# Point defects in crystals that contain sulfur: change in volume per atom and distance to the site's neighbours

Below are the change in volume per atom and distance to the site's neighbours of 15 point defects in crystals that contain sulfur, all calculated in tblite 0.8.0 at the GFN1-xTB level.

\begin{tabular}{lrrrr}
\hline
crystal & crystal structure & defect & change in volume (\%) & mean distance to neighbours (Å) \\
\hline
WSeS & P-6m2 & Mo-doped, cell of 24 atoms & 0.301 & 2.4516 \\
Ti3SeS2 & P-6m2 & 16.7\% V & -4.962 & 2.4167 \\
MoS2 & P6\_3/mmc & W-doped, +0.75\% biaxial strain in the (0001) plane, cell of 24 atoms & -0.155 & 2.4041 \\
Nb3S4 & P6\_3/m & N-doped, cell of 28 atoms & -4.415 & 2.3453 \\
WMo3Se2S6 & P3m1 & 16.7\% N & -1.114 & 1.9787 \\
WS2 & P6\_3/mmc & As-doped, +3\% biaxial strain in the (0001) plane, cell of 24 atoms & -1.937 & 2.5220 \\
NbMoS4 & P-6m2 & Ta-doped, cell of 24 atoms & 0.406 & 2.4297 \\
Ti2CuS4 & spinel & Pt-doped, cell of 28 atoms & 0.155 & 2.5189 \\
WMoSe3S & Cm & Sb-doped, cell of 24 atoms & -1.771 & 2.7927 \\
W2Se3S & Pmn2\_1 & 16.7\% Sb & -2.907 & 2.7699 \\
WMoSe2S2 & P-6m2 & Sb-doped, cell of 24 atoms & -1.522 & 2.7549 \\
PtS & P4\_2/mmc & 6.25\% As, −0.75\% biaxial strain in the (001) plane & 0.410 & 2.3760 \\
W4Se7S & P3m1 & Mo-doped, cell of 36 atoms & 0.293 & 2.5010 \\
WS3 & ReO3 type & Mo-doped, cell of 32 atoms & -0.193 & 2.3313 \\
Mo4Se3S5 & Pm & 10\% Cl & 1.836 & 2.8276 \\
\hline
\end{tabular}

Of all entries, Mo4Se3S5 with 10% Cl has the largest change in volume per atom, at 1.836 %, while Ti3SeS2 with 16.7% V has the smallest, at -4.962 %. Sorting by change in volume per atom gives no clear order in distance to the site's neighbours.